### Comparison of crystals that contain germanium by effective hole mass, band gap and effective electron mass

Runs with mBJ in VASP give the effective hole mass, band gap and effective electron mass of 9 crystals that contain germanium shown below. These calculations use structures relaxed earlier with PBE. The formula alone fixes the mean atomic mass, so no calculation enters that column.

```
crystal    structure  hole mass (mₑ)  band gap (eV)  mean atomic mass (u)  electron mass (mₑ)
GeSe             R3m             0.1            0.7                    76                0.31
GePb2O6           C2             2.6            1.2                    65                0.32
GeSn3O8         Pmmm             2.1            2.0                    46                0.24
SiGeSn2O8       C2/m             1.8            2.7                    39                0.28
HfSi2GeO8      I-4m2             2.7            2.8                    36                0.46
SiGe2SnO8       Pmmm             1.8            3.1                    35                0.30
TiGeO3          Amm2             0.9            2.3                    34                1.61
Si2GeSnO8         P1             3.1            5.2                    31                1.01
Mg2TiGeO6         R3             2.0            4.4                    27                2.44
```

Across the table, mean atomic masses and band gaps mostly move in opposite directions. Not every pair follows the rule. The mean atomic mass of HfSi2GeO8 is higher than that of TiGeO3, 36 u against 34 u, yet its band gap, 2.8 eV, is larger than that of TiGeO3, 2.3 eV. Of the crystals listed, 4 contain silicon. Their mean band gap is 3.5 eV, that of the others 2.1 eV.